The table below lists the static permittivity and effective electron mass of 9 crystals of two elements, all calculated with r2SCAN+D3(BJ)-ATM in the unnamed plane-wave code.

| crystal | static relative permittivity | electron mass (mₑ) |
|---|---|---|
| GaN (wurtzite) | 9.80 | 0.2 |
| MgS (P6_3mc) | 6.20 | 0.3 |
| MgCl2 (R-3m) | 5.15 | 0.4 |
| CdCl2 (R-3m) | 6.38 | 0.4 |
| KF (rock salt) | 5.26 | 0.5 |
| AlS (P6_3mc) | 7.12 | 0.6 |
| CaCl2 (R-3m) | 5.08 | 0.9 |
| AlCl3 (C2/m) | 5.37 | 1.0 |
| ThO2 (fluorite) | 20.19 | 1.6 |

In this table, the static permittivity and the effective electron mass show no clear relation to each other. Grouping the table shows a difference in static permittivity: a mean of 5.50 for the 4 crystals that contain chlorine, and 9.71 for the rest. Of all the entries, CaCl2 shows the lowest static permittivity and ThO2 the highest, with values of 5.08 and 20.19 respectively.